# Debye temperature, elastic constant C44 and volume per atom of crystals with the Heusler structure

This table lists the Debye temperature, elastic constant C44 and volume per atom of 13 crystals with the Heusler structure, which I calculated with PBE in VASP 6.6.1.

| crystal | elastic Debye temperature (K) | C44 (GPa) | volume per atom (Å³) |
|---|---|---|---|
| PrMg2Cd | 213.8 | 22 | 24.6 |
| LiIn2Pt | 220.9 | 51 | 18.1 |
| Ta2OsMo | 372.9 | 113 | 16.4 |
| TaWMo2 | 371.9 | 97 | 16.4 |
| TiNbMo2 | 295.7 | 30 | 16.3 |
| Ta2VOs | 329.9 | 86 | 15.9 |
| AlRu2Mo | 414.1 | 109 | 14.3 |
| Zn2RhRu | 343.3 | 111 | 13.9 |
| LiRu2W | 380.5 | 89 | 13.8 |
| LiGa2Ni | 370.5 | 79 | 13.0 |
| LiCrRu2 | 421.9 | 79 | 12.4 |
| MgFeCo2 | 449.1 | 98 | 12.3 |
| Al2FeCo | 649.0 | 141 | 11.7 |

- Most crystals with a higher Debye temperature come out with a smaller volume per atom.
- Against this tendency, the volume per atom of Ta2OsMo (16.4 Å³) is larger than that of Zn2RhRu (13.9 Å³), although Ta2OsMo has a higher Debye temperature (372.9 K against 343.3 K).
- The volume per atom is largest for PrMg2Cd, at 24.6 Å³, and smallest for Al2FeCo, at 11.7 Å³.

With PBE, calculated volumes are usually a bit too large, so the densities come out a bit too low.